The formation energy and maximum atomic spin moment in the following table are calculated values. They were obtained with PBEsol in Quantum ESPRESSO for 13 crystals that contain manganese. The mean atomic mass in the table is not a result of the calculations. It follows directly from the chemical formula.

| crystal | mean atomic mass (u) | formation energy (eV/atom) | max. spin moment of an atom (μB) |
|---|---|---|---|
| MnCdTe2 (P-3m1) | 106 | −0.09 | 4.16 |
| BaMnAu2 (P4/mmm) | 147 | −0.16 | 4.00 |
| Mn2CuSe2S (P3m1) | 61 | −0.30 | 3.85 |
| MnNiAgGe (F-43m) | 74 | 0.12 | 3.61 |
| MnNiRhSn (F-43m) | 84 | −0.25 | 3.58 |
| MnRu3 (R-3m) | 90 | 0.46 | 3.08 |
| MnCoNi5Au (Pmmm) | 76 | 0.04 | 2.99 |
| MnCo3 (R-3m) | 58 | 0.11 | 2.64 |
| Mn2Fe3 (Fmmm) | 55 | 0.07 | 2.15 |
| MnCoSb4 (P2/m) | 100 | −0.10 | 2.09 |
| MnCoAg2O4 (P-6m2) | 49 | −1.00 | 2.00 |
| MnCoNi2B2 (Fmm2) | 42 | −0.31 | 1.70 |
| Mn5FeGe2 (Amm2) | 59 | −0.10 | 1.61 |

With 4.16 μB, the maximum atomic spin moment of MnCdTe2 is the largest in this table. The maximum atomic spin moment of Mn5FeGe2, 1.61 μB, is the smallest. In most cases, the crystals whose maximum atomic spin moment is larger are also those whose mean atomic mass is higher. Not every pair fits. Take Mn2CuSe2S (maximum atomic spin moment 3.85 μB, mean atomic mass 61 u) and MnCoSb4 (maximum atomic spin moment 2.09 μB, mean atomic mass 100 u): Mn2CuSe2S has the larger maximum atomic spin moment, yet its mean atomic mass is lower. Among the crystals in the table, 5 contain cobalt. Their mean maximum atomic spin moment is 2.28 μB, compared with 3.25 μB for all others.